# Films with (001) faces and their work function and mean nearest-neighbour distance

The table below lists work function and mean nearest-neighbour distance for 11 films with (001) faces, all calculated at the PBEsol level with GPAW.

```
crystal       crystal structure                     film  work function (eV)  mean nearest-neighbour distance (Å)
PdP2(001)                  C2/c                   12.4 Å                5.05                                 2.24
NbS2(001)                rutile                    8.2 Å                4.79                                 2.36
PtGe2(001)                 Pnnm                    7.3 Å                4.66                                 2.45
TiSi2(001)                 Cmcm                   10.7 Å                4.47                                 2.47
Al4CuRh(001)                  –  13 Å, Rh at the surface                4.47                                 2.55
Zn(001)                     fcc                    3.8 Å                4.20                                 2.71
YBi(001)              rock salt                   18.7 Å                4.13                                 3.09
AlInCu3(001)                  –  10 Å, In at the surface                4.13                                 2.49
Ti2Zn(001)               I4/mmm                   21.4 Å                4.13                                 2.72
In(001)                       –  13 Å, In at the surface                4.01                                 2.89
Ta(001)                     bcc                    6.6 Å                3.95                                 2.77
```

Where the work function is larger, the mean nearest-neighbour distance is usually smaller. The trend does not hold for Zn(001) and AlInCu3(001). Although Zn(001) has the larger work function (4.20 eV against 4.13 eV), its mean nearest-neighbour distance is larger: 2.71 Å against 2.49 Å. At 3.09 Å, the mean nearest-neighbour distance of YBi(001) is the largest in the set, while PdP2(001) comes lowest with 2.24 Å.